## Mean nearest-neighbour distance and density for a set of crystals of three elements

The following values of the mean nearest-neighbour distance and density refer to 12 crystals of three elements and were obtained from PBEsol calculations performed with VASP 6.6.1. The mean atomic mass in the table is not a result of the calculations but follows directly from the chemical formula.

```
crystal    structure  mean nearest-neighbour distance (Å)  density (g/cm³)  mean atomic mass (u)
CaHF          P4_222                                 2.34             2.53                  20.0
Ca2LiAl3        C2/m                                 2.98             2.17                  28.0
MgNiO2        P4/mmm                                 2.06             5.38                  28.7
TiVB2           Amm2                                 2.03             5.22                  30.1
ZrClF       P6_3/mmc                                 2.22             3.63                  48.6
HfTi3N2       Pmn2_1                                 2.09             7.58                  58.4
LaCo3Si2      P6/mmm                                 2.43             7.36                  62.0
Si3Ge3Sn2         Cm                                 2.43             4.61                  67.4
TaAl2Cu       I4/mmm                                 2.67             8.18                  74.6
Ta3CoS6       P6_322                                 2.34             8.24                  79.4
In5Ni6Pd        Imm2                                 2.56             8.75                  86.1
Cd2SnSe3      I4/mmm                                 2.81             6.80                  96.7
```

- Among the crystals listed, In5Ni6Pd has the highest density, at 8.75 g/cm³, and Ca2LiAl3 the lowest, at 2.17 g/cm³.
- For most pairs of crystals in the table, the one with the higher density also has the higher mean atomic mass.
- One departure from this pattern concerns TaAl2Cu and Cd2SnSe3. The density of TaAl2Cu is higher (8.18 g/cm³ against 6.80 g/cm³), while its mean atomic mass is lower (74.6 u against 96.7 u).
- A larger volume per atom, 23.632 Å³ against 15.139 Å³, makes Cd2SnSe3 less dense than TaAl2Cu, although the atoms of Cd2SnSe3 are heavier on average.
- A further exception is MgNiO2, whose density is higher than that of ZrClF (5.38 g/cm³ against 3.63 g/cm³), yet whose mean atomic mass, at 28.7 u, is lower than the 48.6 u found for ZrClF.
- The lower density of ZrClF compared with MgNiO2 comes from its volume per atom, 22.189 Å³ as opposed to 8.871 Å³, which more than offsets the greater mass of its atoms.